# Crystals that contain manganese and their calculated net spin moments per atom

We calculated the net spin moments per atom of 8 crystals that contain manganese with TPSS, using Quantum ESPRESSO, and the results are collected in the following table. The structures entering these calculations had been optimized with PBEsol. Only the mean atomic mass is taken directly from the formula rather than from the calculations.

| crystal | structure | net moment per atom (μB) | mean atomic mass (u) |
|---|---|---|---|
| MnIr | P4/mmm | 0.0 | 123.6 |
| Ba2TiMnO6 | P4/mmm | 0.3 | 47.3 |
| Li2MnF5 | C2/c | 0.5 | 20.5 |
| MnCdAu2Cl6 | R3 | 0.5 | 77.4 |
| MnFeO3 | R3c | 1.5 | 31.8 |
| MnFe3N | Pm-3m | 2.2 | 47.3 |
| MnPd | WC type | 2.2 | 80.7 |
| MnPd | CsCl type | 2.3 | 80.7 |

The mean atomic mass and the net spin moment per atom appear to be unrelated in this table. Among the crystals considered, MnPd (CsCl type) has the largest net spin moment per atom (2.3 μB) and MnIr the smallest (0.0 μB).